# Computed Young's modulus and elastic constant C44 for a set of crystals that contain sulfur

For 19 crystals that contain sulfur, the Young's modulus and elastic constant C44 were calculated with PBEsol using VASP 6.6.1, and the results are gathered in the following table. The mean atomic mass listed in the table is not a result of the calculations but follows directly from the chemical formula.

| crystal | structure | mean atomic mass (u) | Young's modulus (GPa) | C44 (GPa) |
|---|---|---|---|---|
| LiAlS2 | P3m1 | 24.51 | 47.01 | 12 |
| MgCdS2 | I-42d | 50.21 | 48.18 | 26 |
| Cd3TeS2 | P3m1 | 88.16 | 41.36 | 13 |
| LiSbS2 | R-3m | 48.21 | 75.56 | 26 |
| CdSnS2 | P4/mmm | 73.81 | 80.85 | 22 |
| Mg2Cd3TeS4 | I-4m2 | 64.17 | 44.56 | 23 |
| Zn2BeCd3S6 | P3m1 | 55.78 | 63.06 | 20 |
| Zn3CdTeS3 | P3m1 | 66.54 | 66.85 | 21 |
| Zn2HgS3 | R3m | 71.25 | 67.51 | 22 |
| ZnPbS2 | R-3m | 84.17 | 64.53 | 31 |
| Cu2S | antifluorite | 53.05 | 68.63 | 37 |
| MgCd2SeS2 | P3m1 | 65.37 | 45.35 | 14 |
| Ce2ZrS6 | P-3m1 | 62.65 | 67.99 | 34 |
| Mg2AlAgS4 | I-42m | 38.96 | 53.07 | 27 |
| CdPb3S4 | R-3m | 107.78 | 70.68 | 36 |
| Zn3BeS4 | P-43m | 41.67 | 104.48 | 54 |
| MgSnPbS3 | P3m1 | 74.40 | 83.84 | 46 |
| YPbPS | P4/mmm | 89.78 | 108.54 | 24 |
| SO2 | P4_32_12 | 21.35 | 8.12 | 3 |

The Young's modulus and the elastic constant C44 broadly move together in this set, so that crystals with a higher Young's modulus mostly show a higher elastic constant C44 as well. An exception can be seen in CdSnS2 compared with ZnPbS2, since CdSnS2 has a higher Young's modulus (80.85 GPa as opposed to 64.53 GPa) but a lower elastic constant C44 (22 GPa as opposed to 31 GPa). Taken as a group, the 4 crystals that contain lead show a mean Young's modulus of 81.90 GPa, compared with 58.84 GPa for the others.